We calculated maximum atomic spin moment and density of states near the Fermi level for 11 films that contain oxygen with LDA in SIESTA, and the results are collected in the table below. We did not relax the structures in this step. That had already been done with PBEsol.

| crystal | crystal structure | film | max. spin moment of an atom (μB) | DOS within 0.2 eV of the Fermi level (states/eV per atom) |
|---|---|---|---|---|
| HfVO4(100) | Cmmm | 13.1 Å | 1.0 | 0.236 |
| SrCaVO4(001) | – | 13 Å, Ca at the surface | 0.6 | 0.402 |
| MgCo2O3(001) | – | 12 Å, Mg at the surface | 2.5 | 1.224 |
| NbVO4(100) | P-42_1m | 4.7 Å | 1.6 | 0.503 |
| TiVO4(010) | Cmmm | 13.0 Å | 1.0 | 0.397 |
| VO2(100) | P4_2/mnm | 9.1 Å | 1.3 | 0.472 |
| CrCo2Pd3O6(010) | C2/m | 12.8 Å | 2.4 | 0.543 |
| Fe2O3(0001) | R-3c | 6.6 Å | 3.4 | 0.845 |
| ZnCoSO(11-20) | P3m1 | 6.9 Å | 2.4 | 0.733 |
| VMnO4(100) | Cmmm | 12.6 Å | 2.5 | 0.515 |
| Ba2CoAg2Se2O2(100) | I4/mmm | 6.0 Å | 1.9 | 0.439 |

The maximum atomic spin moment is largest for Fe2O3(0001), at 3.4 μB, and smallest for SrCaVO4(001), at 0.6 μB. Sorting by density of states near the Fermi level mostly sorts by maximum atomic spin moment as well: crystals with a higher density of states near the Fermi level generally show a larger maximum atomic spin moment. The trend breaks for ZnCoSO(11-20) and VMnO4(100). With 0.733 states/eV per atom against 0.515 states/eV per atom, the density of states near the Fermi level of ZnCoSO(11-20) is higher, while its maximum atomic spin moment of 2.4 μB is smaller than the 2.5 μB of VMnO4(100). For maximum atomic spin moment, the mean is 1.3 μB across the 6 crystals that contain vanadium and 2.5 μB across the others.